Point defects in crystals that contain germanium: calculated substitution energy, distance to the site's neighbours and change in volume per atom

We report the substitution energy, distance to the site's neighbours and change in volume per atom of 8 point defects in crystals that contain germanium. Every value results from a calculation with MACE-MPA-0 in MACE.

| crystal | crystal structure | defect | substitution energy (eV) | mean distance to neighbours (Å) | change in volume (%) |
|---|---|---|---|---|---|
| WGe2 | I4/mmm | Al-doped, cell of 27 atoms | -0.61 | 2.7407 | -0.198 |
| Si11Ge | P3m1 | Sb-doped, cell of 48 atoms | 0.59 | 2.5732 | 0.788 |
| SiGe | Pm | P-doped, cell of 32 atoms | -0.08 | 2.3860 | -0.692 |
| Si3Ge | Imm2 | P-doped, cell of 32 atoms | -0.13 | 2.3841 | -1.125 |
| Si5GeN8 | I-4 | Bi-doped, cell of 28 atoms | 5.27 | 2.2286 | 6.435 |
| GeSnO4 | P-42_1m | Bi-doped, cell of 24 atoms | 2.64 | 2.1810 | 3.351 |
| Ga4GeO8 | C2/m | Zn-doped, cell of 26 atoms | 2.62 | 2.0976 | 0.857 |
| SiGe5N8 | Cc | O-doped, cell of 28 atoms | -2.10 | 1.9321 | 0.773 |

The substitution energy and the change in volume per atom follow a common trend: where the substitution energy is higher, the change in volume per atom is usually larger too. P-doped SiGe and O-doped SiGe5N8 illustrate a departure: the substitution energy is -0.08 eV for P-doped SiGe and -2.10 eV for O-doped SiGe5N8, but the change in volume per atom of P-doped SiGe (-0.692 %) is smaller than that of O-doped SiGe5N8 (0.773 %). Of all entries, Bi-doped Si5GeN8 shows the highest substitution energy, at 5.27 eV, while O-doped SiGe5N8 shows the lowest substitution energy, at -2.10 eV.

Defect energies refer to neutral defects, with atoms exchanged with the pure elements.